## Formation energy and volume per atom for a set of crystals that contain magnesium

The table below gives calculated values of the formation energy and volume per atom for 14 crystals that contain magnesium. All calculations used PBE+D3 as implemented in SIESTA.

| crystal | structure | formation energy (eV/atom) | volume per atom (Å³) |
|---|---|---|---|
| Mg2SiSnP4 | I-4 | -0.410 | 23.124 |
| MgZnCd2Te4 | P222_1 | -0.458 | 33.122 |
| Mg2Cd3HgTe6 | C2 | -0.459 | 34.004 |
| MgZnCd2Se4 | P222_1 | -0.776 | 26.729 |
| MgHgS2 | R3m | -0.946 | 24.379 |
| Mg4TeSe3 | P-43m | -1.170 | 28.071 |
| Mg2HgS3 | P6_3mc | -1.232 | 23.610 |
| Mg8TeSeS6 | Pm | -1.405 | 24.521 |
| Mg5ZnS6 | P4/mmm | -1.520 | 17.567 |
| MgZn2CdO4 | I4/mmm | -1.674 | 10.907 |
| MgZnSiO4 | Imma | -2.420 | 9.762 |
| MgZnAl4O8 | F-43m | -2.911 | 9.698 |
| CaMgF4 | Cmcm | -3.801 | 13.493 |
| CaMgF4 | Pmn2_1 | -3.814 | 11.500 |

Crystals with a larger volume per atom tend to have a higher formation energy as well. Exceptions do occur. Mg4TeSe3 has a larger volume per atom than Mg2SiSnP4 (28.071 Å³ against 23.124 Å³), yet its formation energy is lower (-1.170 eV/atom against -0.410 eV/atom).